Crystals of space group Pc and their calculated transverse speed of sound and Young's modulus

This table covers 15 crystals of space group Pc. For each crystal it gives the transverse speed of sound and Young's modulus. The values come from calculations with MACE-MPA-0, run in MACE 0.3.16.

| crystal | transverse speed of sound (km/s) | Young's modulus (GPa) |
|---|---|---|
| Y3InO6 | 3.2 | 150.29 |
| Zn2SiGeAs4 | 2.5 | 77.80 |
| Si6GeSn4C | 2.2 | 59.78 |
| Al4As3P | 3.3 | 98.13 |
| Zn2SiGeSb4 | 1.9 | 48.87 |
| HfGeO4 | 3.2 | 217.96 |
| Zn2SiGeP4 | 3.3 | 102.78 |
| RbKSnI6 | 0.7 | 5.89 |
| InAgTeSe | 1.5 | 31.79 |
| GaInAsN | 2.1 | 70.62 |
| Li2GeSnN2O2 | 3.2 | 111.60 |
| TiNbO4 | 3.6 | 185.08 |
| Zn2SiGeN4 | 4.4 | 254.95 |
| HfVS4 | 2.2 | 67.83 |
| HfTiS4 | 2.6 | 92.06 |

The table shows a tendency. The transverse speed of sound mostly grows with the Young's modulus. Y3InO6 and Al4As3P form an exception. Y3InO6 has the higher Young's modulus of the two, with 150.29 GPa against 98.13 GPa. Its transverse speed of sound, however, is lower, with 3.2 km/s against 3.3 km/s. Likewise, HfGeO4 has a higher Young's modulus than Zn2SiGeP4, with 217.96 GPa against 102.78 GPa. Despite this, the transverse speed of sound of HfGeO4 is lower than that of Zn2SiGeP4, with 3.2 km/s against 3.3 km/s. The mean Young's modulus is 166.23 GPa for the 4 crystals that contain oxygen. It is 82.77 GPa for all other crystals. The Young's modulus ranges from 5.89 GPa for RbKSnI6 to 254.95 GPa for Zn2SiGeN4.